Formation energy, lattice parameter c and Young's modulus for a set of crystals of space group Fmm2 that contain germanium

Given below are formation energy, lattice parameter c and Young's modulus of 8 crystals of space group Fmm2 that contain germanium, as calculated with SevenNet-l3i5 using SevenNet.

```
crystal        formation energy (eV/atom)  c (Å)  Young's modulus (GPa)
W3Si5Ge                             -0.28   7.93                  254.9
W3Si4Ge2                            -0.22   7.99                  251.2
W3Si2Ge4                            -0.08   8.10                  239.7
W3SiGe5                             -0.02   8.18                  218.5
V4Co2Ni2Si3Ge                       -0.38  11.01                  122.1
V4Co2Ni2SiGe3                       -0.32  11.11                  100.5
Li2ZnGeSe2S2                        -0.82  11.73                   42.4
ZnAg2GeSe2S2                        -0.33  12.42                   39.7
```

The largest lattice parameter c is found for ZnAg2GeSe2S2 (12.42 Å), the smallest for W3Si5Ge (7.93 Å). When the rows are sorted by Young's modulus, the lattice parameter c column is sorted in the opposite direction, without exception. The mean lattice parameter c is 8.05 Å for the 4 crystals that contain tungsten and 11.57 Å for all others.